Sheets that contain sulfur compared by mean nearest-neighbour distance, work function and energy above the bulk

For 13 sheets that contain sulfur we calculated the mean nearest-neighbour distance, work function and energy above the bulk with rVV10, using the unnamed code. The results are collected in the table below.

| crystal | form | mean nearest-neighbour distance (Å) | work function (eV) | energy above the bulk (J/m²) |
|---|---|---|---|---|
| Hf2Te3S | 3 layers | 2.73 | 4.9 | 0.342 |
| ZrSnS4 | 5 layers | 2.59 | 6.5 | 0.381 |
| NbS2 | 2 layers | 2.50 | 6.2 | 0.457 |
| TaS2 | 3 layers | 2.50 | 5.2 | 0.490 |
| Ta3NbS8 | 2 layers | 2.50 | 5.3 | 0.479 |
| TiSeS | 5 layers | 2.49 | 5.6 | 0.447 |
| ReWTeS3 | 2 layers | 2.47 | 4.1 | 0.487 |
| NbMoS4 | single layer | 2.45 | 6.2 | 0.497 |
| VPtSnS6 | 2 layers | 2.43 | 6.1 | 0.448 |
| CoSBr | 2 layers | 2.32 | 5.9 | 0.387 |
| TiS5 | 3 layers | 2.29 | 5.4 | 0.340 |
| FeS | single layer | 2.18 | 4.9 | 0.469 |
| CoC2S2N2 | 3 layers | 1.41 | 5.0 | 0.323 |

The largest work function in the table belongs to ZrSnS4, and the smallest work function belongs to ReWTeS3. Comparing the mean nearest-neighbour distance column with the work function column, we find no clear pattern between the two. ReWTeS3 and NbMoS4 have nearly the same mean nearest-neighbour distance (2.47 Å and 2.45 Å), but clearly different work function: 4.1 eV against 6.2 eV.